The 11 single layers in the table below are compared by their ionisation energy and band gap, which were computed with ABINIT at the PBE level. All calculations were done on structures that had previously been relaxed with PBEsol.

\begin{tabular}{lrr}
\hline
crystal & ionisation energy (eV) & band gap (eV) \\
\hline
CaCdCl4 & 8.01 & 4.218 \\
MnCdCl4 & 6.27 & 1.968 \\
BiSbI6 & 6.17 & 2.341 \\
InS & 5.74 & 2.071 \\
InSe & 5.40 & 1.769 \\
AlP & 5.35 & 2.360 \\
BP & 5.11 & 0.897 \\
AlBAs2 & 5.08 & 1.446 \\
InTe & 5.01 & 1.293 \\
Sb2Te3 & 4.80 & 0.771 \\
GeS & 4.56 & 1.334 \\
\hline
\end{tabular}

The ionisation energy ranges from 4.56 eV for GeS, which has the lowest ionisation energy, up to 8.01 eV for CaCdCl4, which has the highest ionisation energy. There is a tendency in the table for a larger band gap to go together with a higher ionisation energy, even if not every crystal fits it. When AlP and MnCdCl4 are compared, the tendency is reversed: AlP has the larger band gap, 2.360 eV against 1.968 eV, yet its ionisation energy is lower, 5.35 eV against 6.27 eV.